For 10 crystals of four elements, the density and band gap were calculated with PW91, using Quantum ESPRESSO. The values are collected below.

```
crystal     structure  density (g/cm³)  band gap (eV)
Zr2WMoN4        P-6m2             8.32          0.000
Zr2HfCN2        P-3m1             8.99          0.000
HfNb2CN2        P-3m1             9.87          0.000
Cd2Hg2SeS3       P3m1             6.07          0.000
ZrHfNbN3         P3m1             9.68          0.000
CsSr2AsCl2      P-6m2             3.59          0.552
YSc2InN4         Pmm2             5.72          0.776
Al2InAs2P       I-4m2             3.98          1.039
Ba2LuNbO6       Fm-3m             7.16          3.017
CaLi2GeO4       I-42m             3.53          4.201
```

Taking only the 5 crystals that contain nitrogen, the mean band gap comes to 0.155 eV, against 1.762 eV for the remaining ones. On the whole, the density falls as the band gap rises: where the band gap is larger, the density tends to be lower. One case against the tendency: Ba2LuNbO6 has a band gap of 3.017 eV and CsSr2AsCl2 one of 0.552 eV, but the density of Ba2LuNbO6 (7.16 g/cm³) is higher than that of CsSr2AsCl2 (3.59 g/cm³).